## Calculated values of degree of spin polarisation near the Fermi level and maximum atomic spin moment across crystals that contain nickel

Using VASP at the PBEsol level, we calculated the degree of spin polarisation near the Fermi level and maximum atomic spin moment of 8 crystals that contain nickel. The results are tabulated below.

```json
[
  {"crystal": "Co3Ni3Pd4", "structure": "Cm", "degree of spin polarisation (%)": 76, "max. spin moment of an atom (μB)": 1.9},
  {"crystal": "Fe2Co4Ni", "structure": "C2/m", "degree of spin polarisation (%)": 64, "max. spin moment of an atom (μB)": 2.5},
  {"crystal": "FeNi2", "structure": "P2/m", "degree of spin polarisation (%)": 64, "max. spin moment of an atom (μB)": 2.6},
  {"crystal": "Fe3Co2Ni", "structure": "P4/mmm", "degree of spin polarisation (%)": 75, "max. spin moment of an atom (μB)": 2.7},
  {"crystal": "Mn2Ni3Pt3", "structure": "P4mm", "degree of spin polarisation (%)": 17, "max. spin moment of an atom (μB)": 3.5},
  {"crystal": "MnCoNiPd", "structure": "P4mm", "degree of spin polarisation (%)": 64, "max. spin moment of an atom (μB)": 3.5},
  {"crystal": "MnFeNi3Pt3", "structure": "Pmm2", "degree of spin polarisation (%)": 22, "max. spin moment of an atom (μB)": 3.5},
  {"crystal": "MnNiPdPt", "structure": "P2/m", "degree of spin polarisation (%)": 14, "max. spin moment of an atom (μB)": 3.7}
]
```

There is a broad tendency for a larger maximum atomic spin moment to go with a lower degree of spin polarisation near the Fermi level. Fe3Co2Ni and Fe2Co4Ni go against this tendency. Fe3Co2Ni has the larger maximum atomic spin moment (2.7 μB against 2.5 μB), yet its degree of spin polarisation near the Fermi level is higher (75 % against 64 %). The highest degree of spin polarisation near the Fermi level in the table belongs to Co3Ni3Pd4, at 76 %, and the lowest to MnNiPdPt, at 14 %. The 3 crystals that contain platinum have a mean degree of spin polarisation near the Fermi level of 18 %, compared with 69 % for the rest.